Computed work function and density of states near the Fermi level, films with (11-20) faces

Below are 7 films with (11-20) faces with their work function and density of states near the Fermi level, all calculated with RPBE using VASP. Before these calculations, the crystal structures were relaxed with PBE.

```
crystal            crystal structure                    film  work function (eV)  DOS within 0.2 eV of the Fermi level (states/eV per atom)
Li2F(11-20)                CdI2 type                   5.8 Å                 2.4                                                      0.153
Li6AlGa2In(11-20)                  –  9 Å, Al at the surface                 3.7                                                      0.286
TiWN2(11-20)                   P-3m1                   8.6 Å                 3.4                                                      0.455
NiPd(11-20)                  WC type                   8.1 Å                 4.5                                                      1.585
TaNbC2(11-20)                   R-3m                   9.5 Å                 3.7                                                      0.381
BaSi2(11-20)               CdI2 type                  10.2 Å                 2.9                                                      0.305
NbN(11-20)                   WC type                   5.9 Å                 3.9                                                      0.606
```

Crystals with a larger work function mostly have a higher density of states near the Fermi level. An exception: Li6AlGa2In(11-20) has a larger work function than TiWN2(11-20) (3.7 eV against 3.4 eV), and still its density of states near the Fermi level of 0.286 states/eV per atom is lower than that of TiWN2(11-20), 0.455 states/eV per atom. The highest density of states near the Fermi level belongs to NiPd(11-20), at 1.585 states/eV per atom, and the lowest density of states near the Fermi level to Li2F(11-20), at 0.153 states/eV per atom.